Below, 9 sheets that contain tellurium with their ionisation energy and in-plane Young's modulus, each value calculated at the PBEsol level in GPAW 26.7.0.

```
crystal    ionisation energy (eV)  in-plane Young's modulus (N/m)
ScTeCl                       6.98                           41.47
BiTeCl                       5.91                           28.95
Bi2TeSe2                     5.90                           55.28
Ga4TeSeS2                    5.78                           70.51
AsTeCl                       5.73                           43.70
Al2TeSe                      5.58                           62.40
BiSbTe2S                     5.18                           51.81
GeBi2Te4                     5.15                           81.50
WTeSe                        4.87                          111.47
```

Of all entries, ScTeCl has the highest ionisation energy, at 6.98 eV. WTeSe has the lowest, at 4.87 eV. As in-plane Young's modulus goes up, ionisation energy mostly goes down: entries with a higher in-plane Young's modulus usually show a lower ionisation energy. The tendency breaks for Ga4TeSeS2 and BiSbTe2S. Although the in-plane Young's modulus of Ga4TeSeS2 (70.51 N/m) is higher than that of BiSbTe2S (51.81 N/m), the ionisation energy of Ga4TeSeS2 (5.78 eV) is higher than that of BiSbTe2S (5.18 eV). Bi2TeSe2 and AsTeCl are another exception: Bi2TeSe2 has the higher in-plane Young's modulus (55.28 N/m against 43.70 N/m), yet its ionisation energy is higher (5.90 eV against 5.73 eV). Splitting the table, the 3 crystals that contain chlorine average 6.21 eV in ionisation energy, against 5.41 eV for all others.